## Effective hole mass and effective electron mass for crystals of two elements

The effective hole mass and effective electron mass of 11 crystals of two elements were calculated with PBE in Elk and are listed below. Structures: relaxed with r2SCAN before these calculations. Mean atomic mass: taken from the formula, not from the calculations.

```
crystal,structure,hole mass (mₑ),electron mass (mₑ),mean atomic mass (u)
Cs2O,R-3m,2.428,0.36,93.94
CdTe,zinc blende,0.144,0.06,120.00
SiC,zinc blende,0.495,0.29,20.05
KBr,rock salt,1.358,0.38,59.50
CdSe,zinc blende,0.150,0.06,95.69
ZnO,wurtzite,0.447,0.15,40.69
RbI,rock salt,1.174,0.34,106.18
KI,rock salt,1.071,0.34,83.00
SiC,wurtzite,0.721,0.36,20.05
MgO,rock salt,0.863,0.35,20.15
SnC,zinc blende,0.176,0.07,65.36
```

Crystals with a larger effective electron mass mostly have a larger effective hole mass as well. This does not hold for SiC (wurtzite) and RbI. The effective electron mass of SiC (wurtzite), 0.36 mₑ, exceeds the 0.34 mₑ of RbI, but the effective hole mass of SiC (wurtzite) is smaller: 0.721 mₑ against 1.174 mₑ.